Crystals of space group P3m1: density and volume per atom

Listed here are 11 crystals of space group P3m1 together with their density and volume per atom, each value having been calculated at the r2SCAN level in the unnamed code.

| crystal | density (g/cm³) | volume per atom (Å³) |
|---|---|---|
| CuAgCl2 | 4.5 | 22.2 |
| Zn4TeSe2S | 5.1 | 23.3 |
| ZrTiNbN3 | 7.1 | 10.8 |
| AlB5As2P4 | 3.6 | 13.7 |
| In6SbAs5 | 5.5 | 29.6 |
| LiGaTe2 | 5.1 | 27.0 |
| AlBSb2 | 4.9 | 23.6 |
| WSi3C4 | 6.0 | 11.0 |
| GaIn3As4 | 5.5 | 27.1 |
| CuAgI2 | 5.7 | 31.1 |
| HfSiSnC | 7.4 | 18.9 |

Within this set, the density does not follow the volume per atom in any recognizable way. Dividing the mean atomic mass, in u, by the volume per atom, in Å³, and multiplying by 1.6605 yields the density in g/cm³. The extremes of the density in this set are HfSiSnC, at 7.4 g/cm³, and AlB5As2P4, at 3.6 g/cm³, the former being the highest and the latter the lowest.